Below are 10 crystals that contain magnesium with their band gap on the k-point mesh, volume per atom and formation energy. The values come from PBE+U calculations run in VASP. Zero stands for any gap under 0.1 eV. No calculation lies behind the mean atomic mass. It follows directly from the formula.

```
crystal,gap on the k-point mesh (eV),volume per atom (Å³),mean atomic mass (u),formation energy (eV/atom)
MgCrBO4 (Ccc2),2.40,11.06,21.59,-2.57
Mg2VP2O9 (I4cm),3.06,13.34,21.82,-2.89
K2MgFeF6 (Cmmm),3.59,14.01,27.23,-3.19
MgCr4FeO8 (Imm2),2.59,10.98,29.72,-2.40
MgMn7O12 (R-3),0.00,10.38,30.04,-2.01
MgZn8CoO10 (P3m1),0.45,12.37,38.31,-1.85
Rb4MgCo3F12 (Im-3m),2.98,14.40,38.55,-2.85
Ba4MgCr5O15 (P2/m),0.00,12.21,42.94,-2.42
Gd3MgNi14 (R3m),0.00,13.92,73.21,-0.32
GdTbMg8Au2 (Cmmm),0.00,23.46,75.38,-0.34
```

Crystals with a larger band gap on the k-point mesh tend to have a lower formation energy. MgZn8CoO10 and Ba4MgCr5O15 go against this. Although MgZn8CoO10 has the larger band gap on the k-point mesh of the two (0.45 eV and 0.00 eV), its formation energy of −1.85 eV/atom is higher than the −2.42 eV/atom of Ba4MgCr5O15. Gd3MgNi14 has the highest formation energy in the table, −0.32 eV/atom. The lowest formation energy belongs to K2MgFeF6, at −3.19 eV/atom.